This file covers 15 crystals of space group R3m that contain arsenic. Their formation energy and longitudinal speed of sound are results of calculations with PET-MAD-S 1.6 in UPET, not measured values. Unlike the other columns, the mean atomic mass is obtained from the formula alone.

```
crystal      formation energy (eV/atom)  longitudinal speed of sound (km/s)  mean atomic mass (u)
Ga5As4P                         −0.4545                                 4.9                 67.93
Ga4InAs4N                       −0.3352                                 4.8                 70.74
Al2Ga2Sb3As                     −0.3021                                 4.5                 79.20
Al2Ga2SbAs3                     −0.4472                                 4.9                 67.49
Ga3In2SbAs4                     −0.3234                                 4.2                 86.03
Ga3In2As4N                      −0.2893                                 4.6                 75.25
Al3Ga2AsP4                      −0.6284                                 6.4                 41.92
AlInAs2                         −0.4729                                 4.7                 72.91
Bi7As                            0.0084                                 2.3                192.22
Ga2AsP                          −0.4711                                 5.2                 61.34
Al5As2P3                        −0.6819                                 6.8                 37.77
Al3GaSbAs3                      −0.4617                                 5.1                 62.15
In5AsP4                         −0.3725                                 4.5                 77.29
Ga4SbAs4N                       −0.1773                                 4.5                 71.43
In5As3P2                        −0.3729                                 4.2                 86.08
```

Values of the longitudinal speed of sound lie between 2.3 km/s, for Bi7As, and 6.8 km/s, for Al5As2P3. A higher mean atomic mass goes, for most of the crystals, with a lower longitudinal speed of sound.

The tendency does not hold for Ga3In2As4N and Ga4SbAs4N. Although the mean atomic mass of Ga3In2As4N is higher (75.25 u compared with 71.43 u), its longitudinal speed of sound, 4.6 km/s, is higher than that of Ga4SbAs4N, 4.5 km/s. Separating the 6 crystals that contain aluminium from the others gives mean values of the longitudinal speed of sound of 5.4 km/s and 4.4 km/s, respectively.